### Calculated values of density of states near the Fermi level, surface energy, mean nearest-neighbour distance and work function for films with (001) faces

The table collects the calculated density of states near the Fermi level, surface energy, mean nearest-neighbour distance and work function of 19 films with (001) faces, obtained with PBEsol as implemented in GPAW.

\begin{tabular}{lrrrrrr}
\hline
crystal & crystal structure & film & DOS within 0.2 eV of the Fermi level (states/eV per atom) & surface energy (J/m²) & mean nearest-neighbour distance (Å) & work function (eV) \\
\hline
Ti(001) & fcc & 4.1 Å & 1.40 & 1.6 & 2.6947 & 4.1 \\
Al2Cu3(001) & C2/m & 15.5 Å & 0.29 & 1.6 & 2.4701 & 4.5 \\
Ti2N(001) & rutile & 4.5 Å & 1.09 & 2.9 & 1.9550 & 3.5 \\
VNi2(001) & Immm & 7.5 Å & 1.42 & 3.1 & 2.4637 & 5.0 \\
CuAu2(001) & C2/c & 9.1 Å & 0.29 & 1.1 & 2.6952 & 5.2 \\
Ga(001) & Cmce & 11.2 Å & 0.26 & 0.7 & 2.5024 & 4.1 \\
LiAlSi(001) & P4/nmm & 6.6 Å & 0.16 & 0.4 & 2.6747 & 3.2 \\
HfTa2Si4Ge2(001) & C222 & 13.4 Å & 0.49 & 2.7 & 2.6100 & 4.3 \\
MoSi2(001) & I4/mmm & 11.7 Å & 0.36 & 2.6 & 2.5453 & 4.5 \\
W3Si4Ge2(001) & C2/m & 18.0 Å & 0.41 & 2.9 & 2.5705 & 4.2 \\
Li9Al4(001) & C2/m & 5.2 Å & 0.34 & 0.6 & 2.6900 & 2.9 \\
Nb2W5(001) & C2/m & 10.5 Å & 0.86 & 3.7 & 2.6538 & 4.0 \\
VC(001) & rock salt & 16.5 Å & 0.56 & 1.5 & 2.0225 & 4.3 \\
TiSe(001) & Pnma & 12.3 Å & 1.11 & 1.3 & 2.5036 & 4.0 \\
HfN(001) & rock salt & 13.5 Å & 0.28 & 1.7 & 2.2049 & 2.4 \\
FeCo(001) & Imma & 11.9 Å & 0.78 & 2.6 & 2.3999 & 5.0 \\
BeAu(001) & P2\_13 & 11.6 Å & 0.21 & 1.3 & 2.4047 & 4.8 \\
Al(001) & fcc & 4.0 Å & 0.54 & 1.2 & 2.8418 & 4.5 \\
TaNb2Al9(001) & Immm & 17.2 Å & 0.34 & 2.1 & 2.6956 & 4.4 \\
\hline
\end{tabular}

Values of the work function range from 2.4 eV for HfN(001) to 5.2 eV for CuAu2(001). When the crystals are compared by surface energy, no consistent pattern in the work function emerges.